## Computed density, band gap and mean nearest-neighbour distance of selected crystals that contain sulfur

The density, band gap and mean nearest-neighbour distance in this table were calculated for 8 crystals that contain sulfur with WC. The calculations were run in GPAW.

```
crystal	structure	density (g/cm³)	band gap (eV)	mean nearest-neighbour distance (Å)
TiSF2	P4/mmm	2.812	0.152	2.03
ZrSF2	P4/mmm	3.205	1.188	2.16
Al2TeS2	I4_1md	3.282	2.559	2.34
Al3GaTe2S4	Cm	3.547	1.841	2.34
Al2TeSeS	Cc	3.691	2.448	2.37
ScAgS2	P3m1	4.479	1.341	2.48
PtGeTeS	R3m	9.011	0.000	2.62
Ag4TeSe2S3	C2/m	6.922	0.000	2.64
```

The mean nearest-neighbour distance and the density tend to rise together: a larger mean nearest-neighbour distance usually comes with a higher density. For Ag4TeSe2S3 (mean nearest-neighbour distance 2.64 Å, density 6.922 g/cm³) and PtGeTeS (mean nearest-neighbour distance 2.62 Å, density 9.011 g/cm³), the tendency fails: the larger mean nearest-neighbour distance belongs to Ag4TeSe2S3, yet its density is lower. The mean nearest-neighbour distance ranges from 2.03 Å for TiSF2 to 2.64 Å for Ag4TeSe2S3.

It is common for WC to give band gaps that are smaller than measured ones.